The following values of outward shift of the neighbours and maximum gap near the Fermi level were obtained by calculation for 9 point defects in crystals that contain nitrogen. All calculations used PBE as implemented in VASP.

```
crystal    crystal structure                                                                                defect  mean outward shift of neighbours (Å)  max. gap near the Fermi level (eV)
AlGaIn2N4                 Pm                                                   Ga-on-Al antisite, cell of 32 atoms                                  0.06                                0.51
ScAlGa2N4                R3m  N vacancy (next to 6 Ga), +0.8% biaxial strain in the (0001) plane, cell of 31 atoms                                  0.02                                0.52
Sc2InN3               I4/mmm                                                   In-on-Sc antisite, cell of 30 atoms                                  0.06                                0.87
InAlN2                Pmc2_1                                                   Al-on-In antisite, cell of 32 atoms                                 -0.21                                1.34
ZnSiN2                  P3m1                                                    N-on-Si antisite, cell of 36 atoms                                  0.00                                1.50
Sc3AlInN5               Imm2                                            Sc vacancy (site 3 of 3), cell of 29 atoms                                  0.14                                1.64
Al2GaInN4                 Pm                                                   Al-on-In antisite, cell of 32 atoms                                 -0.20                                1.69
CaCN2                   R-3m                                                     N-on-C antisite, cell of 32 atoms                                  0.00                                3.20
Si5GeN8                   Pm                                     Ge-on-Si antisite (site 2 of 5), cell of 28 atoms                                  0.08                                3.89
```

Among these crystals the outward shift of the neighbours is largest for the Sc vacancy in Sc3AlInN5 (0.14 Å) and smallest for the Al-on-In antisite in InAlN2 (-0.21 Å). The values of the outward shift of the neighbours and of the maximum gap near the Fermi level appear unrelated in this table.